Listed here are 7 crystals of space group Cmmm with their density of states near the Fermi level, volume per atom and Fermi velocity, calculated with PBE in the unnamed code.

| crystal | DOS within 0.2 eV of the Fermi level (states/eV per atom) | volume per atom (Å³) | mean Fermi velocity (×10⁵ m/s) |
|---|---|---|---|
| HfSi | 0.47 | 17.7 | 5.0 |
| S | 0.46 | 17.2 | 14.6 |
| TiW | 1.41 | 16.2 | 4.0 |
| W3Mo | 0.50 | 16.1 | 7.3 |
| VSi | 0.73 | 13.0 | 4.4 |
| FeCo | 0.83 | 11.4 | 3.8 |
| MnCo3 | 1.55 | 11.3 | 2.2 |

The volume per atom and the Fermi velocity tend to rise together. The tendency does not hold for HfSi and S. Although the volume per atom of HfSi is larger (17.7 Å³ against 17.2 Å³), its Fermi velocity is lower (5.0 ×10⁵ m/s against 14.6 ×10⁵ m/s). The volume per atom is largest for HfSi and smallest for MnCo3.